Table of ionisation energy and band gap for films that contain nitrogen

The table lists the ionisation energy and band gap of 10 films that contain nitrogen, calculated with revPBE in SIESTA. Before these calculations, the structures had been relaxed with PBE.

```
crystal          crystal structure    film  ionisation energy (eV)  band gap (eV)
YScInN3(11-20)                P3m1   5.0 Å                    3.10           0.48
Al3GaPN3(11-20)               P3m1   5.0 Å                    4.98           1.25
B2PN(11-20)                    R3m   5.8 Å                    5.28           1.21
Sc2AlN3(001)                  Immm  18.5 Å                    2.80           0.71
Ca3BN3(110)                 P4/mmm  10.1 Å                    2.28           1.08
YSc4N5(100)                   C2/m  14.1 Å                    3.30           0.31
Sc4InN5(110)                I4/mmm   9.1 Å                    3.52           0.91
SiGeN2O(100)                  P2_1   9.7 Å                    6.59           2.85
YSc2N3(010)                   Immm   9.4 Å                    2.89           0.18
GaN(10-10)                wurtzite  13.9 Å                    5.42           1.60
```

Of the crystals in the table, SiGeN2O(100) has the largest band gap (2.85 eV) and YSc2N3(010) has the smallest band gap (0.18 eV). On the whole, the ionisation energy and the band gap rise together: where the ionisation energy is higher, the band gap is mostly larger too. The trend does not hold for YSc4N5(100) and Ca3BN3(110). Although YSc4N5(100) has the higher ionisation energy, 3.30 eV compared with 2.28 eV, its band gap of 0.31 eV is smaller than that of Ca3BN3(110), 1.08 eV. Among the crystals, 5 contain scandium. Their mean band gap is 0.52 eV, while the other crystals have a mean of 1.60 eV.